PBEsol calculations in CP2K give the lattice parameter c and density of the 6 crystals of space group I4/mmm that contain zinc listed here. The mean atomic mass needs no calculation beyond the formula.

| crystal | c (Å) | density (g/cm³) | mean atomic mass (u) |
|---|---|---|---|
| Mg2ZnAs2 | 15.35 | 3.72 | 52.77 |
| Mg2ZnP2 | 14.73 | 2.75 | 35.19 |
| Rb2ZnF4 | 13.68 | 4.37 | 44.62 |
| BaZn2As2 | 13.44 | 6.08 | 83.59 |
| Mg2ZnN2 | 12.22 | 3.88 | 28.40 |
| Ti2Zn | 11.83 | 5.71 | 53.70 |

Lattice parameter c and density tend to move in opposite directions, a larger lattice parameter c mostly paired with a lower density. Compare Mg2ZnAs2 with Mg2ZnP2: lattice parameter c 15.35 Å against 14.73 Å, density 3.72 g/cm³ against 2.75 g/cm³. The lattice parameter c of Mg2ZnAs2 is larger, and still its density is higher. At 15.35 Å, the lattice parameter c of Mg2ZnAs2 is the largest in the table. At 11.83 Å, that of Ti2Zn is the smallest.